### Surface energy and mean nearest-neighbour distance across a set of films that contain lithium

Below, surface energy and mean nearest-neighbour distance for 7 films that contain lithium. All of it was calculated in SevenNet at the SevenNet-l3i5+D3(BJ) level.

| crystal | crystal structure | film | surface energy (J/m²) | mean nearest-neighbour distance (Å) |
|---|---|---|---|---|
| Li2CO3(001) | C2/c | 11.5 Å | 0.4 | 1.494 |
| BaLiTeF(100) | P4/nmm | 8.9 Å | 0.7 | 2.611 |
| LiErO2(001) | I4_1/amd | 5.2 Å | 1.0 | 2.165 |
| LiBeP(100) | P4/nmm | 7.2 Å | 1.2 | 2.245 |
| Li2TaNbO6(11-20) | R-3 | 10.3 Å | 1.3 | 1.906 |
| LiTaO3(11-20) | R3c | 5.1 Å | 1.3 | 1.880 |
| LiAlO2(001) | P4_12_12 | 4.7 Å | 1.9 | 1.747 |

In this table, surface energy and mean nearest-neighbour distance show no clear relation. The surface energy spans from Li2CO3(001), at 0.4 J/m², to LiAlO2(001), at 1.9 J/m².